**Density and mean nearest-neighbour distance of crystals of space group Pmmm**

Here are 15 crystals of space group Pmmm. We calculated their density and mean nearest-neighbour distance with EAM, using LAMMPS. The mean atomic mass is here for reference. It's fixed by the formula, not computed.

```
crystal      density (g/cm³)  mean atomic mass (u)  mean nearest-neighbour distance (Å)
FeNi3                    8.7                  58.0                                 2.49
NiCu3                    8.8                  62.3                                 2.51
Fe5Co6Pt                10.1                  69.0                                 2.44
Fe2CoAg                  8.7                  69.6                                 2.55
Fe5Ni4Pt                10.2                  70.9                                 2.50
Fe2Co3Ni2Pt             10.9                  75.1                                 2.51
FeCoPd2                 10.3                  81.9                                 2.65
CoNiPdPt                13.5                 104.8                                 2.61
TiTaMo2                 10.6                 105.2                                 2.78
CoCuPdPt                13.6                 106.0                                 2.60
Fe2Ni3Au3               13.6                 109.8                                 2.61
Fe2Co3Au3               13.6                 109.9                                 2.61
FeCuPt2                 16.5                 127.4                                 2.62
NiAgW2                  14.0                 133.6                                 2.67
TaW2Mo                  16.4                 161.1                                 2.77
```

Now compare the mean nearest-neighbour distance with the mean atomic mass. A larger mean nearest-neighbour distance mostly comes with a higher mean atomic mass. Here's an exception. The mean nearest-neighbour distance of TiTaMo2, 2.78 Å, is larger than the 2.62 Å of FeCuPt2. Even so, the mean atomic mass of TiTaMo2 is lower: 105.2 u, where FeCuPt2 has 127.4 u. The mean nearest-neighbour distance of TiTaMo2 is 2.78 Å. For TaW2Mo it's 2.77 Å. Almost the same. But the mean atomic mass is 105.2 u for one and 161.1 u for the other. The mean nearest-neighbour distance runs from 2.44 Å for Fe5Co6Pt up to 2.78 Å for TiTaMo2. We cannot tell from these calculations whether each crystal can actually be made. Some exist only on paper.